**Films that contain nitrogen: mean nearest-neighbour distance and surface energy**

Below are 8 films that contain nitrogen. For each, mean nearest-neighbour distance and surface energy were calculated with PET-OMAD-S, using UPET.

```
crystal        crystal structure    film  mean nearest-neighbour distance (Å)  surface energy (J/m²)
SiGeN2O(001)                P2_1   9.6 Å                               1.7012                    1.6
InN(110)             zinc blende   3.5 Å                               2.0513                    1.2
Ti3Nb2N5(110)             I4/mmm   4.3 Å                               2.0774                    1.2
Hf3NbN4(100)                C2/m   5.2 Å                               2.0793                    2.7
TaMoN2(10-10)              P-3m1   7.5 Å                               2.1144                    2.1
Sc2InN3(001)                Immm   9.6 Å                               2.1393                    2.7
Zr2HfCN2(010)               Imm2   4.6 Å                               2.1568                    1.6
Hf3CN2(001)               I4/mmm  20.7 Å                               2.2351                    1.2
```

The mean nearest-neighbour distance varies without clear relation to the surface energy. The mean nearest-neighbour distance is largest for Hf3CN2(001) (2.2351 Å) and smallest for SiGeN2O(001) (1.7012 Å).